# Table of mean nearest-neighbour distance and surface energy for films with (010) faces

This table holds calculated mean nearest-neighbour distance and surface energy for 11 films with (010) faces. The method is PBE, the unnamed program.

| crystal | crystal structure | film | mean nearest-neighbour distance (Å) | surface energy (J/m²) |
|---|---|---|---|---|
| CsYAg8(010) | C2/m | 9.4 Å | 2.904 | 0.5 |
| ZrNb2(010) | Fmmm | 4.9 Å | 2.802 | 1.7 |
| CuSn4(010) | Ccce | 6.0 Å | 2.761 | 0.3 |
| NbMo(010) | Cmmm | 9.1 Å | 2.721 | 2.5 |
| Ta2Mo3(010) | Fmmm | 9.2 Å | 2.718 | 2.6 |
| TiSi2(010) | Immm | 11.9 Å | 2.627 | 1.8 |
| MnFe2Co(010) | Imm2 | 6.0 Å | 2.419 | 2.4 |
| Al2GaAsP2(010) | Imm2 | 17.8 Å | 2.386 | 0.9 |
| AlGaIn3Sb3N2(010) | Cm | 8.0 Å | 2.231 | 0.2 |
| Na2LiRh3O6(010) | C2/m | 9.4 Å | 2.077 | 1.6 |
| Si5GeC2(010) | Cm | 14.2 Å | 1.901 | 0.8 |

The surface energy ranges from 0.2 J/m² for AlGaIn3Sb3N2(010) to 2.6 J/m² for Ta2Mo3(010). Sorting by surface energy leaves the mean nearest-neighbour distance without any clear pattern.